### Table of distance to the site's neighbours, change in volume per atom and density of states near the Fermi level, point defects in crystals that contain carbon

Listed: distance to the site's neighbours, change in volume per atom and density of states near the Fermi level of 6 point defects in crystals that contain carbon. All values were calculated with WC in SIESTA 5.4.2.

```
crystal	crystal structure	defect	mean distance to neighbours (Å)	change in volume (%)	DOS within 0.4 eV of the Fermi level (states/eV per atom)
Ge8Pb3C	Pm	12.5% P	2.42	-4.59	0.35
MoSi2C3	P3m1	25% Sb	2.40	14.15	0.42
Si2GeC	Pmm2	12.5% P	2.32	-0.65	0.20
Ta3Nb2C5	I4/mmm	20% B	2.25	1.51	0.33
WSiC2	P3m1	12.5% In	2.18	1.79	0.36
MoC	WC type	25% Mn	2.13	-5.43	0.31
```

- The highest density of states near the Fermi level in the table is found for MoSi2C3 with 25% Sb (0.42 states/eV per atom), the lowest for Si2GeC with 12.5% P (0.20 states/eV per atom).
- The change in volume per atom and the density of states near the Fermi level tend to increase together.
- Against the tendency, the density of states near the Fermi level of Si2GeC with 12.5% P is lower than that of Ge8Pb3C with 12.5% P (0.20 states/eV per atom against 0.35 states/eV per atom), although Si2GeC with 12.5% P has the larger change in volume per atom (-0.65 % against -4.59 %).